### Table of minimum direct gap, density, mean nearest-neighbour distance and formation energy for crystals that contain rhodium

I used Quantum ESPRESSO 7.5 with PBEsol to calculate the minimum direct gap, density, mean nearest-neighbour distance and formation energy of 11 crystals that contain rhodium, and the table lists the results.

```
crystal,structure,minimum direct gap (eV),density (g/cm³),mean nearest-neighbour distance (Å),formation energy (eV/atom)
Li2ScRhO4,P-3m1,1.31,3.914,1.843,-2.016
Cs4CuRhC4,P-3m1,1.00,4.495,2.204,0.196
Cs4AgRhC4,P-3m1,0.99,4.568,2.226,0.231
TaRhO4,I4_1md,0.98,8.713,1.959,-2.024
RhF3,R-3c,0.97,5.680,1.977,-1.559
NbRhSn,half-Heusler,0.91,9.059,2.655,-0.506
Cs4AuRhC4,P-3m1,0.88,5.119,2.222,0.150
NbRhSi,half-Heusler,0.77,7.444,2.531,-0.675
CdRh2O4,spinel,0.75,7.517,2.063,-0.875
MnRh2O4,spinel,0.65,6.909,2.022,-0.953
HfRhAs,half-Heusler,0.36,10.826,2.609,-0.979
```

The table shows a general trend of smaller minimum direct gaps in crystals with higher densities. Compared with MnRh2O4, NbRhSn has a higher density, 9.059 g/cm³ against 6.909 g/cm³. Its minimum direct gap, however, is larger: 0.91 eV for NbRhSn and 0.65 eV for MnRh2O4. At 1.31 eV, the minimum direct gap of Li2ScRhO4 is the largest in the set. The smallest minimum direct gap belongs to HfRhAs, with 0.36 eV.